For 9 crystals that contain sulfur I calculated the band gaps with HSE06, using the unnamed plane-wave code. The results are in the table. The geometries come from an earlier relaxation with PBEsol. Mean atomic mass is taken from the formula and is not an output of the runs.

| crystal | band gap (eV) | mean atomic mass (u) |
|---|---|---|
| YAuSO (R3m) | 2.6 | 83 |
| CsCrS2 (R-3m) | 2.2 | 62 |
| CdPbSeS (R3m) | 1.7 | 108 |
| Zn6Te3SeS2 (P31m) | 1.4 | 77 |
| PtTeS (F-43m) | 1.1 | 118 |
| Cd5TeSeS3 (R3m) | 0.7 | 86 |
| Pb4Se3S (Pmmm) | 0.6 | 137 |
| WMo2S9 (P-3m1) | 0.0 | 55 |
| VS (NiAs type) | 0.0 | 42 |

The band gap and the mean atomic mass do not appear to be related in any clear way here.